**Calculated elastic constant C11, elastic constant C33 and bulk modulus of crystals that contain phosphorus**

For each of 6 crystals that contain phosphorus, the table gives the elastic constant C11, elastic constant C33 and bulk modulus as calculated with rev-vdW-DF2 in VASP.

| crystal | structure | C11 (GPa) | C33 (GPa) | bulk modulus (GPa) |
|---|---|---|---|---|
| BP | P-6m2 | 404 | 27.23 | 71 |
| B3PN2 | R32 | 350 | 24.98 | 58 |
| AlP | P-6m2 | 150 | 21.75 | 51 |
| GaP | P-6m2 | 189 | 17.08 | 41 |
| GaP | P6_3/mmc | 172 | 16.04 | 39 |
| AlSnPS | P3m1 | 104 | 29.41 | 33 |

- On the whole, a higher bulk modulus goes with a higher elastic constant C11.
- Compare AlP with GaP (P-6m2): the bulk modulus is 51 GPa for AlP and 41 GPa for GaP (P-6m2), so higher for AlP, whereas the elastic constant C11 of AlP, 150 GPa, is lower than that of GaP (P-6m2), 189 GPa.
- At 404 GPa, the elastic constant C11 of BP is the highest in the table. The elastic constant C11 of AlSnPS, at 104 GPa, is the lowest.
- In the series BP 404 GPa, AlP 150 GPa, GaP (P-6m2) 189 GPa, the elastic constant C11 does not change in one direction down the group.